The table lists the volume per atom, maximum zone-centre phonon frequency without LO shift and minimum direct gap of 9 crystals of space group Imm2, calculated with r2SCAN in the unnamed plane-wave code. The mean atomic mass is not a computed result. It follows from the chemical formula.

```
crystal     volume per atom (Å³)  max. phonon at Γ, no LO shift (cm⁻¹)  minimum direct gap (eV)  mean atomic mass (u)
Cd3Te2Se                   32.99                                   176                     0.99                111.90
Ga2Te3                     32.28                                   228                     0.77                104.45
MgCd2Te3                   34.75                                   248                     1.75                105.32
Ga3Sb2As                   26.69                                   254                     0.34                 87.94
Al2GaSb3                   29.27                                   316                     1.38                 81.49
AlGaInSb3                  31.08                                   320                     0.58                 96.13
MgCdHg3S5                  25.18                                   347                     0.74                 89.88
Sr2Ca2Sb2O                 28.37                                   353                     1.41                 73.56
Sc3GaInN5                  11.27                                   661                     1.58                 38.94
```

At the two ends of the range in maximum zone-centre phonon frequency without LO shift stand Sc3GaInN5, with 661 cm⁻¹, and Cd3Te2Se, with 176 cm⁻¹. Crystals with a higher mean atomic mass tend to have a lower maximum zone-centre phonon frequency without LO shift.

Compare AlGaInSb3 and Ga3Sb2As. The mean atomic mass is higher for AlGaInSb3 (96.13 u) than for Ga3Sb2As (87.94 u), while the maximum zone-centre phonon frequency without LO shift is higher for AlGaInSb3 (320 cm⁻¹) than for Ga3Sb2As (254 cm⁻¹). Dividing the table by whether the crystals contain tellurium gives 3 crystals with a mean maximum zone-centre phonon frequency without LO shift of 217 cm⁻¹ and a remainder with a mean of 375 cm⁻¹. Not all of these crystals need be attainable in practice. Calculations of this type cannot decide that, and some exist only on paper.